Fermi velocity and density of states near the Fermi level of crystals that contain sulfur

The Fermi velocity and density of states near the Fermi level given here for 8 crystals that contain sulfur come from WC calculations in GPAW. The crystal structures were relaxed beforehand with PBE. Mean atomic mass is derived from composition and is not a calculated result.

| crystal | structure | mean Fermi velocity (×10⁵ m/s) | mean atomic mass (u) | DOS within 0.2 eV of the Fermi level (states/eV per atom) |
|---|---|---|---|---|
| KTiS2 | R-3m | 2.051 | 37.77 | 0.499 |
| NaTiS2 | R-3m | 2.752 | 33.74 | 0.593 |
| LiTiS2 | R-3m | 3.210 | 29.73 | 0.592 |
| Hg2SeS | R-3m | 5.398 | 128.05 | 0.475 |
| In2TeS | R-3m | 6.851 | 97.32 | 0.514 |
| BePbS2 | P4/mmm | 7.091 | 70.08 | 0.181 |
| ZnPbS2 | P4/mmm | 7.166 | 84.17 | 0.195 |
| Ga2TeS | R-3m | 8.058 | 74.78 | 0.457 |

The density of states near the Fermi level ranges from 0.181 states/eV per atom for BePbS2 to 0.593 states/eV per atom for NaTiS2. A higher density of states near the Fermi level tends to go with a lower Fermi velocity. LiTiS2 and KTiS2 run against the tendency. LiTiS2 has the higher density of states near the Fermi level, 0.592 states/eV per atom against 0.499 states/eV per atom, yet the higher Fermi velocity, 3.210 ×10⁵ m/s against 2.051 ×10⁵ m/s. The density of states near the Fermi level averages 0.561 states/eV per atom among the 3 crystals that contain titanium and 0.364 states/eV per atom among the others.